Here we have calculated the net spin moments per atom for 7 crystals of space group Fmmm that contain iron, using r2SCAN as the method and VASP 6.6.1 as the program, and collected the results in a table. For these calculations we started from crystal structures that had been relaxed with PBEsol. The mean atomic mass is listed only for comparison, since it can be found from the formula without any calculation.

```
crystal  mean atomic mass (u)  net moment per atom (μB)
Fe5Co2                  56.73                       2.4
Fe2Co                   56.87                       2.4
Fe3Co2                  57.08                       2.3
Fe4Ni                   56.41                       2.2
MnFe2                   55.54                       1.8
FeNiB                   41.78                       0.8
CrFe2                   54.56                       0.0
```

As a rule of thumb for this table, a larger net spin moment per atom mostly comes with a higher mean atomic mass, even if not every pair of crystals follows it. An exception can be found in Fe5Co2 and Fe3Co2. With 2.4 μB, Fe5Co2 has a larger net spin moment per atom than Fe3Co2 with 2.3 μB, yet its mean atomic mass (56.73 u) is lower than the mean atomic mass of Fe3Co2 (57.08 u). Averaged over the 3 crystals that contain cobalt, the net spin moment per atom is 2.4 μB. For all the other crystals, the average is 1.2 μB.